Crystals that contain aluminium: longitudinal speed of sound and estimated Vickers hardness

The longitudinal speed of sound and estimated Vickers hardness given here for 11 crystals that contain aluminium were obtained by calculation, using PET-MAD-S 1.6 as implemented in UPET 0.3.1.

| crystal | structure | longitudinal speed of sound (km/s) | estimated Vickers hardness (GPa) |
|---|---|---|---|
| AlIn4Sb2As3 | Cm | 4.007 | 3.84 |
| AlIn5As4P2 | Pm | 4.434 | 4.33 |
| Al3GaSb2As2 | Pm | 4.865 | 5.02 |
| Al3InSb2P2 | Pmm2 | 5.043 | 4.74 |
| Al2SbAs | Pmm2 | 5.069 | 5.05 |
| Al2SbAs | P-4m2 | 5.073 | 5.03 |
| Al2InSbP2 | P3m1 | 5.160 | 4.56 |
| AlInAsP | Pmm2 | 5.160 | 5.20 |
| AlGa4P4N | Cm | 6.432 | 8.74 |
| Al3AsP2 | C222_1 | 6.902 | 6.78 |
| Al3GaB2P6 | Cm | 8.103 | 10.23 |

In most cases, a crystal whose longitudinal speed of sound is higher also has an estimated Vickers hardness that is higher, although there are exceptions. Al2InSbP2 and Al2SbAs (Pmm2) go against this tendency. The longitudinal speed of sound of Al2InSbP2 (5.160 km/s) is higher than that of Al2SbAs (Pmm2) (5.069 km/s), yet its estimated Vickers hardness (4.56 GPa) is lower than the estimated Vickers hardness of Al2SbAs (Pmm2) (5.05 GPa). Of all crystals in the table, Al3GaB2P6 has the highest estimated Vickers hardness (10.23 GPa) and AlIn4Sb2As3 the lowest (3.84 GPa). The 3 crystals that contain gallium have a mean estimated Vickers hardness of 8.00 GPa, and the others one of 4.94 GPa.